Values of distance to the site's neighbours and change in volume per atom for point defects in crystals that contain tungsten

Calculated distance to the site's neighbours and change in volume per atom are given here for 9 point defects in crystals that contain tungsten. The method is LDA, and the program is GPAW 26.7.0.

```
crystal    crystal structure                      defect  mean distance to neighbours (Å)  change in volume (%)
WSi2                  P6_222                    16.7% Sb                            2.715                 8.792
WMoSi3Ge                P4mm  Pb-doped, cell of 24 atoms                            2.800                 5.878
WMoC2                  P-3m1                      25% In                            2.298                 3.223
WS2                      R3m                    12.5% Sb                            2.720                 2.269
WMoTe3S                 P3m1                     8.33% I                            2.723                -0.151
W                        bcc                    12.5% Mo                            2.710                -0.299
W2Te2SeS                P3m1                    12.5% Sb                            2.749                -0.679
W4Se5S3                 P3m1                      20% Cl                            2.546                -0.893
WMoTe2Se2              P-6m2                      25% Sb                            2.810                -1.015
```

Sorting the table by the distance to the site's neighbours does not bring the changes in volume per atom into any clear order. The 3 crystals that contain selenium have a mean change in volume per atom of -0.862 %. For the others the mean is 3.285 %.